Crystals that contain oxygen: calculated minimum direct gaps

Calculations with PBE in CP2K supplied the minimum direct gaps shown here for 13 crystals that contain oxygen. Structures used here were relaxed beforehand with PBEsol. Only the formula is needed for the mean atomic mass, so it is not a result of the calculations. Not all of these crystals need be makeable, and calculations of this kind do not decide that. Some exist only on paper.

```
crystal	structure	minimum direct gap (eV)	mean atomic mass (u)
Li2GeO3	Cmc2_1	3.878	22
Mg2CrSeO8	Amm2	2.634	26
V2CdO6	C2/m	2.242	34
Mg3Cd2O5	R-3m	1.792	38
AlInO3	P6_3/mmc	2.677	38
Zn4SiSnO8	I-4	1.923	38
Zr2HfTiO8	P-4m2	2.309	45
Zr2HfO6	Immm	3.770	51
Ba2TiSnO6	P4mm	2.943	54
ZrHf3O8	Amm2	4.596	63
Hf3SnO8	Fmm2	3.997	65
Ba2TaBiO6	R-3	2.571	76
GaTlBi2O6	P-6m2	1.930	79
```

ZrHf3O8 has the largest minimum direct gap in the table, at 4.596 eV, and Mg3Cd2O5 the smallest, at 1.792 eV. Between minimum direct gap and mean atomic mass, the table shows no evident link.